The following table gives maximum gap near the Fermi level, change in volume per atom and distance to the site's neighbours for 13 silicon-doped crystals. These are calculated values, obtained with VASP at the PBE level.

```
crystal      crystal structure                                                               defect  max. gap near the Fermi level (eV)  change in volume (%)  mean distance to neighbours (Å)
TaNO                    P2_1/c                                           Si-doped, cell of 24 atoms                                 1.0                  2.97                            1.951
AlGa3O6                     R3                                           Si-doped, cell of 40 atoms                                 2.7                  1.02                            1.843
AlGa2As3                  P3m1                                           Si-doped, cell of 24 atoms                                 0.3                  0.58                            2.438
Ga3AlAs4                  Amm2                                           Si-doped, cell of 32 atoms                                 0.4                  0.56                            2.439
Al4Sb2AsP                  R3m                                           Si-doped, cell of 32 atoms                                 0.7                  0.42                            2.462
Ga2O3                     R-3c                                           Si-doped, cell of 40 atoms                                 2.2                  0.25                            1.852
GaAlN2                   I-42d                                           Si-doped, cell of 32 atoms                                 2.7                  0.03                            1.793
Al2Ga3As2P3                 Cm                                           Si-doped, cell of 30 atoms                                 1.3                 −0.04                            2.423
GaP                      I-4m2  Si-doped, +1.2% biaxial strain in the (001) plane, cell of 32 atoms                                 1.3                 −0.38                            2.311
Ga6AsP5                     R3                                           Si-doped, cell of 24 atoms                                 0.8                 −0.38                            2.299
Ga4GeO8                   C2/m                                           Si-doped, cell of 26 atoms                                 1.9                 −0.56                            1.852
ZnGeO3                     R-3                                           Si-doped, cell of 40 atoms                                 2.3                 −1.16                            1.825
OsSb2                     Pnnm                                           Si-doped, cell of 24 atoms                                 0.2                 −1.52                            2.798
```

No clear trend links maximum gap near the Fermi level with change in volume per atom across these crystals. Of the crystals listed, Si-doped TaNO has the largest change in volume per atom (2.97 %) and Si-doped OsSb2 the smallest (−1.52 %).